# Results for crystals that contain gallium: elastic constant C12, density and density of states near the Fermi level

This table collects elastic constant C12, density and density of states near the Fermi level for 8 crystals that contain gallium, all obtained from r2SCAN calculations in the unnamed code.

```
crystal   structure  C12 (GPa)  density (g/cm³)  DOS within 0.2 eV of the Fermi level (states/eV per atom)
BaAlGa        P-6m2         28              4.3                                                       0.58
LiGa2      fluorite         38              4.7                                                       0.34
GaCd3C        Pm-3m         58              7.1                                                       0.35
Li2GaPt       F-43m         82              8.5                                                       0.32
HfZn2Ga      P4/mmm         83              9.8                                                       0.26
GaPt3    Cu3Au type        194             18.2                                                       0.64
GaRh5P       P4/mmm        188             10.5                                                       0.68
LaGaRu       P4/nmm         65              7.5                                                       0.38
```

Of all entries, GaPt3 has the highest elastic constant C12 (194 GPa). The lowest belongs to BaAlGa (28 GPa). Ranking the crystals by elastic constant C12 reproduces their ranking by density exactly.